Exercise: volume per atom, Fermi velocity and c-axis Drude plasma energy for a set of crystals of two elements

The volume per atom, Fermi velocity and c-axis Drude plasma energy of 9 crystals of two elements appear in the table that follows. They come from calculations with PBEsol, carried out in the unnamed plane-wave code.

| crystal | structure | volume per atom (Å³) | mean Fermi velocity (×10⁵ m/s) | c-axis Drude plasma energy (eV) |
|---|---|---|---|---|
| La2C | R-3m | 26.6 | 4.0 | 2.5 |
| GeS | WC type | 18.9 | 7.4 | 5.8 |
| CdPt | P4/mmm | 16.6 | 10.2 | 8.2 |
| TaAl2 | I4/mmm | 16.4 | 5.1 | 6.7 |
| NbS | WC type | 15.2 | 5.8 | 7.3 |
| SrB2 | P6/mmm | 13.5 | 4.1 | 3.8 |
| NbNi3 | I4/mmm | 11.9 | 4.0 | 3.4 |
| MoB | WC type | 11.1 | 4.2 | 8.1 |
| ScC2 | P6/mmm | 8.2 | 6.5 | 7.9 |

At one end of the range of c-axis Drude plasma energies stands CdPt, with 8.2 eV. At the other end is La2C, with 2.5 eV. As a general tendency, where the c-axis Drude plasma energy is higher, the Fermi velocity is higher too. Compare MoB with GeS. The c-axis Drude plasma energy of MoB is higher (8.1 eV against 5.8 eV), while its Fermi velocity is lower (4.2 ×10⁵ m/s against 7.4 ×10⁵ m/s). Although CdPt and MoB share practically the same c-axis Drude plasma energy (8.2 eV, 8.1 eV), their Fermi velocities of 10.2 ×10⁵ m/s and 4.2 ×10⁵ m/s are clearly apart.